Table of minimum direct gaps for crystals that contain gallium

10 crystals that contain gallium. Columns: minimum direct gaps. Values calculated with PBE, run in VASP 6.6.1. Relaxation was done separately, with PBEsol. Note on mean atomic mass: derived from the formula only.

```
crystal	mean atomic mass (u)	minimum direct gap (eV)
LiMg6GaO8 (P4/mmm)	22	3.1
SrGaSiH (P3m1)	47	1.2
GaInP2 (Pmn2_1)	62	1.1
Ga2Tl2Te3Se (Fmm2)	126	0.3
AlGaO3 (C2/m)	29	3.6
Sc3Ga2N5 (Immm)	34	1.1
Al2GaAs3 (Imm2)	58	1.4
GaInN2 (R-3m)	53	0.7
GaAlN2 (Pmc2_1)	31	3.0
AlGaO3 (R32)	29	4.2
```

Range of minimum direct gap: from 0.3 eV for Ga2Tl2Te3Se to 4.2 eV for AlGaO3 (R32). Where the mean atomic mass is higher, the minimum direct gap is mostly smaller. Al2GaAs3 and Sc3Ga2N5 go against the trend. Mean atomic mass: 58 u and 34 u. Minimum direct gap: 1.4 eV and 1.1 eV, so the minimum direct gap of Al2GaAs3 is larger. 3 crystals contain oxygen. Their mean minimum direct gap is 3.6 eV, against 1.3 eV for the rest.